The electron affinity, band gap and ionisation energy of 7 single layers are listed in the table below. All values were calculated with PW91 in GPAW. The calculations were carried out on structures that had already been relaxed with rev-vdW-DF2.

| crystal | electron affinity (eV) | band gap (eV) | ionisation energy (eV) |
|---|---|---|---|
| NiSnBr6 | 5.2 | 1.3 | 6.467 |
| AlPN2 | 4.3 | 1.7 | 5.940 |
| BAs | 4.2 | 0.8 | 4.954 |
| WS2 | 3.9 | 1.9 | 5.755 |
| WSe2 | 3.4 | 1.6 | 5.038 |
| PbSe | 3.2 | 1.2 | 4.479 |
| NiH2O2 | 1.6 | 0.9 | 2.422 |

The highest ionisation energy in the table is found for NiSnBr6 (6.467 eV), and the lowest ionisation energy for NiH2O2 (2.422 eV). Crystals with a larger electron affinity tend to have a higher ionisation energy as well. Counter to the trend, BAs shows an ionisation energy of 4.954 eV, which is lower than the 5.755 eV found for WS2, even though BAs has the larger electron affinity (4.2 eV against 3.9 eV).